# Calculated band gap and electron affinity for films that contain germanium

We consider 11 films that contain germanium. Their band gap and electron affinity were computed in VASP 6.6.1 at the revTPSS level and are listed below. The crystal structures had been relaxed beforehand with PBEsol.

| crystal | crystal structure | film | band gap (eV) | electron affinity (eV) |
|---|---|---|---|---|
| GeSnO4(100) | – | 10 Å, O at the surface | 0.8 | 7.00 |
| GeO2(001) | rutile | 5.8 Å | 2.5 | 5.77 |
| Si2GeN4(010) | P2_1/m | 6.0 Å | 1.8 | 4.36 |
| Ge2TeS(11-20) | R3m | 6.0 Å | 0.5 | 4.21 |
| SiGeO4(110) | C222_1 | 10.0 Å | 4.0 | 4.13 |
| Sc2GeTe2Se2(100) | Imm2 | 8.4 Å | 0.4 | 4.04 |
| GeSn2Te2Se(11-20) | P3m1 | 8.5 Å | 0.6 | 4.00 |
| Ge5Te2Se2S(010) | Cm | 4.0 Å | 1.0 | 3.98 |
| GePbSeS(100) | Pmn2_1 | 8.1 Å | 1.0 | 3.66 |
| SiGe(110) | zinc blende | 9.8 Å, H-capped | 1.0 | 3.54 |
| GeC(10-10) | wurtzite | 14.0 Å, H-capped | 2.4 | 1.95 |

The table gives no sign of a clear link between the band gap and the electron affinity. Of the crystals listed, 3 contain oxygen. Their mean electron affinity is 5.63 eV. The mean for the remainder is 3.72 eV. The electron affinity reaches its maximum for GeSnO4(100) and its minimum for GeC(10-10). The two values are 7.00 eV and 1.95 eV.